**Computed values of ionisation energy, electron affinity and minimum direct gap for sheets that contain sulfur**

VASP 6.6.1 calculations at the MS2 level were carried out for 6 sheets that contain sulfur, and the resulting ionisation energy, electron affinity and minimum direct gap are tabulated below. The crystal structures were relaxed beforehand with PBE+D3(BJ).

| crystal | form | ionisation energy (eV) | electron affinity (eV) | minimum direct gap (eV) |
|---|---|---|---|---|
| MoSeS | 2 layers | 4.78 | 3.746 | 1.679 |
| WS2 | 3 layers | 5.29 | 4.027 | 1.918 |
| WMoSe2S2 | single layer | 5.57 | 3.968 | 1.606 |
| MoS2 | turned 180°, S over S | 5.86 | 4.252 | 1.810 |
| PtSnS4 | 2 layers | 6.27 | 4.919 | 1.540 |
| ZrS2 | 5 layers | 6.48 | 5.417 | 1.787 |

Among the crystals listed, WS2 has the largest minimum direct gap, at 1.918 eV, and PtSnS4 the smallest, at 1.540 eV. No systematic connection is found between the ionisation energy and the minimum direct gap of the crystals listed.